Effective electron mass and band gap for a set of crystals that contain caesium

This table lists 7 crystals that contain caesium with their effective electron mass and band gap. All values were calculated with AM05 in VASP 6.6.1. Before these calculations, the crystal structures had been relaxed with PBE.

| crystal | structure | electron mass (mₑ) | band gap (eV) |
|---|---|---|---|
| Cs4CaSn2PbBr12 | I4/mmm | 0.21 | 1.33 |
| Cs2KScH6 | Fm-3m | 0.81 | 2.72 |
| Cs2NaAgF6 | I4/mmm | 3.34 | 0.38 |
| Cs2YAgF6 | Fm-3m | 0.56 | 3.34 |
| Cs3RbF4 | Cmmm | 0.44 | 5.29 |
| CsRbKScH6 | F-43m | 0.82 | 2.77 |
| Cs2CdSnI6 | P4/m | 0.36 | 0.69 |

Between effective electron mass and band gap there is no evident trend across the listed crystals. The largest effective electron mass in the table belongs to Cs2NaAgF6, at 3.34 mₑ, and the smallest to Cs4CaSn2PbBr12, at 0.21 mₑ.

With AM05, calculated band gaps usually come out smaller than measured values. Whether every crystal listed here can actually be made is not something these calculations show, and some are known only on paper.